### Band gaps across crystals of space group C2 that contain oxygen

We calculate the band gaps of 7 crystals of space group C2 that contain oxygen with rSCAN, using VASP, and collect the results below. The structures are relaxed with PBEsol first and then used as they are. The formula alone sets the mean atomic mass, so this column is not a calculated result.

\begin{tabular}{lrr}
\hline
crystal & mean atomic mass (u) & band gap (eV) \\
\hline
SiO2 & 20.03 & 6.37 \\
SiGeO4 & 27.45 & 4.77 \\
SiGeSn2O8 & 38.84 & 3.21 \\
LaYNb2O8 & 45.13 & 3.99 \\
AgAsO2 & 53.70 & 2.56 \\
Si2SnO6 & 30.10 & 3.99 \\
SnSiO4 & 35.13 & 3.56 \\
\hline
\end{tabular}

The mean atomic mass and the band gap mostly move in opposite directions across the table. One exception is LaYNb2O8 compared with SnSiO4. Its mean atomic mass is higher (45.13 u against 35.13 u), while its band gap is larger (3.99 eV against 3.56 eV).